**Calculated minimum optical phonon frequency, shear modulus, maximum zone-centre phonon frequency without LO shift and bulk modulus for crystals of space group Pmm2 that contain hafnium**

Each of the 9 crystals of space group Pmm2 that contain hafnium in the table was calculated with SevenNet-0 in SevenNet, and the table gives the resulting minimum optical phonon frequency, shear modulus, maximum zone-centre phonon frequency without LO shift and bulk modulus.

| crystal | min. optical phonon at Γ (cm⁻¹) | shear modulus (GPa) | max. phonon at Γ, no LO shift (cm⁻¹) | bulk modulus (GPa) |
|---|---|---|---|---|
| MgHf2Ti | 28 | 19.3 | 211 | 86.8 |
| YZrHf2 | 43 | 10.1 | 125 | 80.5 |
| KLaHf2O6 | 29 | 72.4 | 748 | 144.0 |
| BaCaHf2O6 | 74 | 75.2 | 750 | 145.8 |
| MgHf2Nb | 32 | 17.7 | 253 | 90.8 |
| ZrHfMo2N4 | 79 | 90.5 | 588 | 300.9 |
| HfTiMo2N4 | 73 | 91.5 | 544 | 290.0 |
| MgZrHf2 | 21 | 15.7 | 203 | 81.0 |
| BaHf2SnO6 | 48 | 66.5 | 653 | 131.1 |

On the whole, minimum optical phonon frequency and bulk modulus rise together in this table: where the minimum optical phonon frequency is higher, the bulk modulus is mostly higher too. A departure from this pattern is seen for YZrHf2 and MgHf2Ti. Their minimum optical phonon frequencies are 43 cm⁻¹ and 28 cm⁻¹, so YZrHf2 has the higher minimum optical phonon frequency, but the bulk moduli are 80.5 GPa and 86.8 GPa, so the bulk modulus of YZrHf2 is lower.

Whether every crystal considered here can be made is not something these calculations can establish, and some exist only on paper.